Please find below the maximum zone-centre phonon frequency without LO shift, transverse speed of sound and Poisson's ratio of 10 crystals that contain indium, which I calculated with MACE-MPA-0 in MACE 0.3.16.

| crystal | structure | max. phonon at Γ, no LO shift (cm⁻¹) | transverse speed of sound (km/s) | Poisson's ratio |
|---|---|---|---|---|
| In3Pd8Sb | P-6m2 | 183.9 | 1.44 | 0.41 |
| Al2GaInSe6 | Cm | 386.0 | 1.71 | 0.24 |
| In2BAsP2 | I-4m2 | 443.6 | 1.85 | 0.39 |
| In2Ru | Fddd | 175.9 | 1.94 | 0.35 |
| GaIn3SbAs3 | Amm2 | 206.9 | 1.95 | 0.31 |
| Ga2In5N7 | R3m | 634.1 | 2.86 | 0.31 |
| AlInO3 | Cc | 757.1 | 3.08 | 0.30 |
| Al2Ga3InP6 | P3m1 | 432.1 | 3.34 | 0.29 |
| YScInN3 | P3m1 | 544.5 | 3.94 | 0.25 |
| Sc5In2N7 | C2/m | 601.9 | 4.76 | 0.22 |

There is a general tendency for the Poisson's ratio to be lower where the transverse speed of sound is higher. This does not hold for Ga2In5N7 and Al2GaInSe6. The transverse speed of sound of Ga2In5N7 is higher, at 2.86 km/s against 1.71 km/s, but its Poisson's ratio is higher, at 0.31 against 0.24.

The highest Poisson's ratio belongs to In3Pd8Sb (0.41), and the lowest Poisson's ratio to Sc5In2N7 (0.22). Taking separately the 3 crystals that contain nitrogen, I find a mean Poisson's ratio of 0.26, compared with 0.33 for the other crystals.